The distance to the site's neighbours, change in volume per atom and maximum gap near the Fermi level of 7 point defects in crystals that contain sulfur appear in the table that follows. They come from calculations with r2SCAN, carried out in the unnamed code.

```
crystal,crystal structure,defect,mean distance to neighbours (Å),change in volume (%),max. gap near the Fermi level (eV)
Na2PS3,C2/m,"K-doped, cell of 36 atoms",3.05,2.9,3.2
Mg4TeS3,Pm,"Br-doped, cell of 32 atoms",2.78,-0.8,1.5
ZnCu2GeS4,I-42m,5% Cl,2.53,1.4,0.4
ZnS,P6_3mc,"Ir-doped, cell of 48 atoms",2.36,0.2,0.7
Ga2HgS4,I-4,"Al-doped, cell of 35 atoms",2.30,-0.3,2.1
BaLaAlS4,P2_1/m,"Si-doped, cell of 28 atoms",2.12,-1.1,2.2
CsCSN,Pnma,25% Sb,2.08,6.2,2.4
```

Knowing the distance to the site's neighbours of a crystal in this table tells us little about its maximum gap near the Fermi level. No crystal in the table exceeds the distance to the site's neighbours of K-doped Na2PS3, which is 3.05 Å, and none falls below that of CsCSN with 25% Sb, which is 2.08 Å.